The table lists the density and mean nearest-neighbour distance of 7 crystals of four elements, calculated with MACE-MPA-0 in MACE 0.3.16. Unlike the other columns, the mean atomic mass is determined by the formula alone.

```
crystal     structure  density (g/cm³)  mean nearest-neighbour distance (Å)  mean atomic mass (u)
HfTi2WO8         Imm2             6.94                               1.9737                 48.84
LaCrTeO6        P-31c             5.58                               2.0160                 46.06
AlRuBi2O6      P4/mmm             9.02                               2.0726                 64.20
K2TaNbO6           Pm             5.55                               2.1085                 44.80
CoPtRuSi6        Cmmm             6.53                               2.3904                 58.18
Al4SbAs2P          Cm             3.56                               2.4444                 51.31
NaLiSb2Se4     P2_1/m             4.77                               2.7445                 73.67
```

The highest density in the table belongs to AlRuBi2O6 (9.02 g/cm³). The lowest belongs to Al4SbAs2P (3.56 g/cm³). Mean nearest-neighbour distance and density broadly run against each other in this set, with a larger mean nearest-neighbour distance usually matched by a lower density. The tendency does not hold for AlRuBi2O6 compared with HfTi2WO8. Although the mean nearest-neighbour distance of AlRuBi2O6 is larger, 2.0726 Å as opposed to 1.9737 Å, its density of 9.02 g/cm³ is higher than the 6.94 g/cm³ of HfTi2WO8. Separating the table into the 4 crystals that contain oxygen and the rest gives mean values of density of 6.77 g/cm³ and 4.95 g/cm³, respectively.

The calculations say nothing about whether each of these crystals can be produced. A number of them exist on paper only.